Crystals of space group P4/nmm and their densities of states near the Fermi level

We calculated the densities of states near the Fermi level of 8 crystals of space group P4/nmm with PBEsol in Elk 10.4.9. The results are collected in the table below. The mean atomic mass follows from the chemical formula alone, so it is not a calculated result.

| crystal | mean atomic mass (u) | DOS within 0.2 eV of the Fermi level (states/eV per atom) |
|---|---|---|
| NaAlSi | 26.02 | 0.1 |
| RuSiGe | 67.26 | 0.3 |
| ZrVN | 52.06 | 0.4 |
| TiRuGe | 73.86 | 0.4 |
| Bi | 208.98 | 0.6 |
| TaRuGe | 118.22 | 0.6 |
| LaRuSi | 89.36 | 0.7 |
| TiRu | 74.47 | 0.8 |

TiRu has the highest density of states near the Fermi level, 0.8 states/eV per atom. NaAlSi has the lowest, 0.1 states/eV per atom. Crystals with a higher density of states near the Fermi level mostly have a higher mean atomic mass as well. This is a tendency, not a strict rule. TiRu and Bi do not follow this tendency. TiRu has the higher density of states near the Fermi level (0.8 states/eV per atom against 0.6 states/eV per atom), but its mean atomic mass is lower (74.47 u against 208.98 u).